Minimum direct gap and electron affinity in single layers

For 14 single layers, minimum direct gap and electron affinity were calculated with rVV10, using VASP. The table gives the results. Before these calculations, all structures had been relaxed with PBE+D3(BJ).

| crystal | minimum direct gap (eV) | electron affinity (eV) |
|---|---|---|
| AuI | 1.9 | 3.270 |
| MoSe2 | 1.6 | 3.841 |
| HfBrN | 2.2 | 3.977 |
| MoS2 | 1.8 | 4.228 |
| ZnCd3Se4 | 1.9 | 4.286 |
| GaInSe2 | 1.7 | 4.402 |
| Bi3SbTe6 | 1.1 | 4.429 |
| GaInSeS | 1.2 | 4.709 |
| HfSe2 | 1.4 | 5.035 |
| Hf3SeS5 | 1.1 | 5.177 |
| Hf2SeS3 | 0.9 | 5.213 |
| Sn3Se2S4 | 0.9 | 5.326 |
| GeSnSe4 | 0.3 | 5.647 |
| TiS2 | 1.1 | 6.087 |

Of all entries, TiS2 shows the largest electron affinity (6.087 eV) and AuI the smallest (3.270 eV). Crystals with a larger minimum direct gap mostly have a smaller electron affinity. Against the trend, ZnCd3Se4 has a larger minimum direct gap than MoSe2, 1.9 eV against 1.6 eV, and an electron affinity that is larger, 4.286 eV against 3.841 eV. Likewise, TiS2 does not follow the rule when set against Hf2SeS3. Its minimum direct gap is larger (1.1 eV against 0.9 eV), but its electron affinity is larger (6.087 eV against 5.213 eV). Split the table into the 6 crystals that contain sulfur and the rest. The mean electron affinity is 5.123 eV in the first group and 4.361 eV in the second.